For 12 crystals that contain barium, the transverse speed of sound, shear modulus and mean nearest-neighbour distance were calculated with PET-MAD-S 1.6 in UPET. The results are given in the following table.

```json
[
  {"crystal": "Cs3RbBa4I12 (Pm)", "transverse speed of sound (km/s)": 1.12, "shear modulus (GPa)": 5.4, "mean nearest-neighbour distance (Å)": 3.530},
  {"crystal": "BaBi2 (P6/mmm)", "transverse speed of sound (km/s)": 1.11, "shear modulus (GPa)": 9.4, "mean nearest-neighbour distance (Å)": 3.395},
  {"crystal": "Ba3SeS2 (P-6m2)", "transverse speed of sound (km/s)": 2.22, "shear modulus (GPa)": 22.3, "mean nearest-neighbour distance (Å)": 3.223},
  {"crystal": "Ba2SrPt3Sb3 (R32)", "transverse speed of sound (km/s)": 1.63, "shear modulus (GPa)": 22.1, "mean nearest-neighbour distance (Å)": 2.930},
  {"crystal": "BaCd2P2 (P-3m1)", "transverse speed of sound (km/s)": 2.39, "shear modulus (GPa)": 31.4, "mean nearest-neighbour distance (Å)": 2.786},
  {"crystal": "BaNa4S2Cl2 (P4/mmm)", "transverse speed of sound (km/s)": 2.00, "shear modulus (GPa)": 9.0, "mean nearest-neighbour distance (Å)": 2.784},
  {"crystal": "Ba2MgWS6 (Fm-3m)", "transverse speed of sound (km/s)": 2.64, "shear modulus (GPa)": 33.7, "mean nearest-neighbour distance (Å)": 2.601},
  {"crystal": "BaCu2AsP (I4mm)", "transverse speed of sound (km/s)": 2.19, "shear modulus (GPa)": 29.4, "mean nearest-neighbour distance (Å)": 2.565},
  {"crystal": "BaScGeH (P-6m2)", "transverse speed of sound (km/s)": 2.60, "shear modulus (GPa)": 31.4, "mean nearest-neighbour distance (Å)": 2.554},
  {"crystal": "BaCa2F6 (Immm)", "transverse speed of sound (km/s)": 2.78, "shear modulus (GPa)": 30.5, "mean nearest-neighbour distance (Å)": 2.403},
  {"crystal": "BaWS4 (I4_1/a)", "transverse speed of sound (km/s)": 1.50, "shear modulus (GPa)": 9.8, "mean nearest-neighbour distance (Å)": 2.366},
  {"crystal": "BaGe6N8 (Imm2)", "transverse speed of sound (km/s)": 3.71, "shear modulus (GPa)": 75.5, "mean nearest-neighbour distance (Å)": 1.888}
]
```

Of the crystals in the table, BaGe6N8 has the highest shear modulus, at 75.5 GPa, and Cs3RbBa4I12 has the lowest, at 5.4 GPa. In general, crystals with a higher shear modulus also have a higher transverse speed of sound, although the relation is not strict. The tendency is not followed by BaWS4 and BaNa4S2Cl2. Here BaWS4 has the higher shear modulus, 9.8 GPa compared with 9.0 GPa, while its transverse speed of sound of 1.50 km/s is lower than the value of 2.00 km/s for BaNa4S2Cl2.